A table of formation energy, density of states near the Fermi level and minimum optical phonon frequency for crystals that contain beryllium

For this exercise we took 9 crystals that contain beryllium and calculated their formation energy, density of states near the Fermi level and minimum optical phonon frequency with PBEsol, using the unnamed plane-wave code. The results are in the table.

```
crystal,structure,formation energy (eV/atom),DOS within 0.2 eV of the Fermi level (states/eV per atom),min. optical phonon at Γ (cm⁻¹)
BeCu3O4,P-43m,-1.00,0.687,55.43
TaBe2,cubic Laves,-0.19,0.645,172.30
Be2PtRu,P4/mmm,-0.49,0.594,116.90
BeCu3Te4,P-43m,-0.06,0.581,63.27
BeCu2,cubic Laves,0.34,0.498,-135.32
Be3Al,P-6m2,0.34,0.315,131.61
Be3In,P-6m2,0.66,0.310,59.54
Be3Ga,P-6m2,0.34,0.204,69.80
Be2Si,antifluorite,0.23,0.148,370.54
```

Of all the crystals, BeCu3O4 had the highest density of states near the Fermi level (0.687 states/eV per atom), while Be2Si had the lowest (0.148 states/eV per atom). When we sorted the crystals by formation energy, the density of states near the Fermi level mostly went the other way: where the formation energy was higher, the density of states near the Fermi level was usually lower. The trend did not hold for every pair. BeCu2 had the higher formation energy (0.34 eV/atom against 0.23 eV/atom), yet its density of states near the Fermi level (0.498 states/eV per atom) was higher than that of Be2Si (0.148 states/eV per atom). It was also useful to average by group. For the 3 crystals that contain copper, the mean density of states near the Fermi level came to 0.589 states/eV per atom, compared with 0.369 states/eV per atom for the remaining crystals.

When we read the phonon table, we treated every negative frequency as an imaginary one. An imaginary frequency indicated that the structure was not stable in this form.